**Surface energy and mean nearest-neighbour distance of films that contain silicon: calculated values**

Calculated values of the surface energy and mean nearest-neighbour distance are reported here for 21 films that contain silicon. All calculations were carried out in SevenNet 0.13.0 at the SevenNet-l3i5 level.

| crystal | crystal structure | film | surface energy (J/m²) | mean nearest-neighbour distance (Å) |
|---|---|---|---|---|
| SiO2(001) | P4_12_12 | 5.3 Å | 1.92 | 1.58 |
| MgSiO3(100) | C2/m | 12.3 Å | 0.14 | 1.72 |
| ZnSiN2(11-20) | P3m1 | 4.6 Å | 1.25 | 1.77 |
| SnSiO4(010) | Cmmm | 6.5 Å | 0.95 | 1.86 |
| NbSiC2(11-20) | R3m | 4.8 Å | 1.76 | 1.90 |
| Co2NiSi6(100) | Immm | 3.8 Å | 1.55 | 2.26 |
| CoNiIrSi6(100) | I4mm | 3.9 Å | 1.37 | 2.29 |
| NiSi(001) | Pnma | 14.1 Å | 1.68 | 2.29 |
| CoNiSi2(110) | Pmm2 | 4.3 Å | 1.12 | 2.29 |
| NiIrSi4(11-20) | R-3m | 3.9 Å | 1.21 | 2.32 |
| NiPtSi(110) | half-Heusler | 5.9 Å | 1.34 | 2.36 |
| IrSi(001) | Pnma | 6.3 Å | 1.37 | 2.37 |
| Pt2Si(010) | Pnma | 3.6 Å | 1.22 | 2.38 |
| RuSi(001) | P2_13 | 7.0 Å | 1.80 | 2.43 |
| VPtSi(110) | half-Heusler | 4.1 Å | 1.52 | 2.48 |
| TiSiGe(001) | P2/c | 6.3 Å | 1.55 | 2.48 |
| Li2ZnSi3(11-20) | P3m1 | 6.1 Å | 0.47 | 2.49 |
| HfSi(100) | Pnma | 6.8 Å | 2.28 | 2.57 |
| TaSi2(0001) | P6_422 | 8.7 Å | 1.69 | 2.60 |
| TiSi(100) | Cmmm | 14.5 Å | 1.40 | 2.63 |
| LaSi(100) | Cmcm | 6.9 Å | 1.05 | 2.78 |

The highest surface energy in the table is found for HfSi(100) (2.28 J/m²), the lowest for MgSiO3(100) (0.14 J/m²). No consistent trend of the surface energy with the mean nearest-neighbour distance could be identified in the table. The 3 crystals that contain oxygen have a mean surface energy of 1.00 J/m². For the others, the mean is 1.42 J/m². The mean nearest-neighbour distance is nearly the same for VPtSi(110) (2.48 Å) and Li2ZnSi3(11-20) (2.49 Å), but the surface energy differs clearly: 1.52 J/m² against 0.47 J/m².